Volume per atom and density of crystals of space group R3m

This table contains calculated values of the volume per atom and density for 14 crystals of space group R3m. The calculations were made with SevenNet-0 in SevenNet.

| crystal | volume per atom (Å³) | density (g/cm³) |
|---|---|---|
| CoNi2RuSi8 | 13.68 | 5.08 |
| CrCdSe2 | 27.14 | 4.93 |
| MgSnP2 | 25.74 | 3.31 |
| ScGaHgO4 | 13.01 | 6.92 |
| KNbO3 | 13.66 | 4.38 |
| InB3Sb2P2 | 18.15 | 5.18 |
| MgPbSeS | 23.83 | 5.97 |
| ZnAlInO4 | 11.66 | 5.52 |
| LiGaS2 | 20.73 | 2.82 |
| Si2GeN4 | 9.05 | 4.85 |
| Al5SbAs2P2 | 23.39 | 3.33 |
| ZnHgS2 | 23.48 | 5.84 |
| Ga7As6P | 23.32 | 4.93 |
| TiMoGe | 17.98 | 6.66 |

CrCdSe2 has the largest volume per atom of the table, 27.14 Å³, and Si2GeN4 the smallest, 9.05 Å³. No clear relation between the volume per atom and the density is seen in this table. The relation used is density = mean atomic mass / volume per atom. If the mass is expressed in u and the volume in Å³, a factor of 1.6605 converts the result to g/cm³. The 3 crystals that contain oxygen have a mean volume per atom of 12.78 Å³, the others one of 20.59 Å³.